The following table contains calculated shear modulus and volume per atom for 8 crystals that contain antimony. All calculations used PBE and were run in VASP.

```
crystal               shear modulus (GPa)  volume per atom (Å³)
In5Sb4As (I-4m2)                    19.93                 35.11
AlSb (wurtzite)                     28.18                 30.24
Sb5As3 (R3m)                        22.91                 28.46
GaInSbP (Pmm2)                      28.72                 28.11
AlGaSbP (I2_12_12_1)                36.55                 25.18
NaSbSeS (R3m)                       23.08                 24.83
AlGa3SbAs2P (Cm)                    38.45                 24.45
Na6BiSbO8 (P2)                      40.61                 13.21
```

Crystals with a larger volume per atom generally have a lower shear modulus, although the trend is not without exceptions. GaInSbP and NaSbSeS depart from this trend: GaInSbP has the larger volume per atom (28.11 Å³ against 24.83 Å³), yet its shear modulus is higher (28.72 GPa against 23.08 GPa).